Computed maximum atomic spin moment and gap between filled and empty levels across carbon-doped crystals

The table below lists the maximum atomic spin moment and gap between filled and empty levels of 15 carbon-doped crystals, all calculated with PBE in GPAW.

```
crystal,crystal structure,defect,max. spin moment of an atom (μB),gap between filled and empty levels (eV)
ScAl2InN4,Pm,"C-doped, cell of 32 atoms",0.16,0.15
Y3BePS4,P-43m,"C-doped, cell of 36 atoms",0.16,0.00
BaSi6N8,Imm2,"C-doped, cell of 30 atoms",0.21,0.65
TaNO,P2_1/c,"C-doped, cell of 24 atoms",0.15,0.00
Si2GeN4,Cc,"C-doped, cell of 28 atoms",0.22,0.86
AlB2N3,Imm2,"C-doped, cell of 30 atoms",0.21,0.60
Hf3Si3N8,R3,"C-doped, cell of 28 atoms",0.23,0.96
ZnAl6SnN8,Pm,"C-doped, cell of 32 atoms",0.09,0.00
Si5GeN8,I-4,"C-doped, cell of 28 atoms",0.23,0.89
BaSiN2,Cmce,"C-doped, cell of 32 atoms",0.19,0.32
Sn3N4,P6_3/m,"C-doped, cell of 28 atoms",0.25,0.02
V3Sb3N8,R3,"C-doped, cell of 28 atoms",0.16,0.17
YAlInN3,P3m1,"C-doped, cell of 24 atoms",0.16,0.00
Si4GeSnN8,Pm,"C-doped, cell of 28 atoms",0.23,0.75
NaH2N,Fddd,"C-doped, cell of 32 atoms",0.25,1.36
```

The mean gap between filled and empty levels is 0.74 eV over the 6 crystals that contain silicon and 0.26 eV over the others. There is a general tendency for the maximum atomic spin moment to be larger where the gap between filled and empty levels is larger, with some exceptions. This does not hold for C-doped BaSi6N8 and C-doped Sn3N4: the gap between filled and empty levels of C-doped BaSi6N8 is larger (0.65 eV compared with 0.02 eV), but its maximum atomic spin moment is smaller, 0.21 μB against 0.25 μB.